What follows is a set of 9 films that contain phosphorus, with the electron affinity, band gap and ionisation energy of each worked out by calculation with PW91 in SIESTA 5.4.2. The crystal structures had already been relaxed with PBE before these calculations were made.

| crystal | crystal structure | film | electron affinity (eV) | band gap (eV) | ionisation energy (eV) |
|---|---|---|---|---|---|
| CoP2(010) | P2_1/c | 5.5 Å | 4.83 | 0.37 | 5.20 |
| AlGa2SbP2(11-20) | P3m1 | 6.1 Å | 4.74 | 0.28 | 5.02 |
| AlP(110) | zinc blende | 9.7 Å | 4.58 | 1.03 | 5.61 |
| InBPN(11-20) | P3m1 | 6.8 Å | 4.28 | 0.54 | 4.82 |
| GaP(110) | – | 12 Å, P at the surface | 3.98 | 1.20 | 5.18 |
| Al2PN(11-20) | P3m1 | 5.2 Å | 3.86 | 1.41 | 5.27 |
| Ga3SbP2(110) | – | 12 Å, Sb at the surface | 3.70 | 0.30 | 4.00 |
| SrCd2P2(0001) | P-3m1 | 22.0 Å | 3.41 | 0.78 | 4.19 |
| BaCuP(11-20) | P6_3/mmc | 6.3 Å | 2.47 | 0.34 | 2.81 |

A larger electron affinity tends to go with a higher ionisation energy in this table. The comparison of AlGa2SbP2(11-20) with Al2PN(11-20) goes against the trend. With 4.74 eV to 3.86 eV, AlGa2SbP2(11-20) has the larger electron affinity, but with 5.02 eV to 5.27 eV, its ionisation energy is the lower of the two. The electron affinity spans the range from 2.47 eV for BaCuP(11-20) to 4.83 eV for CoP2(010).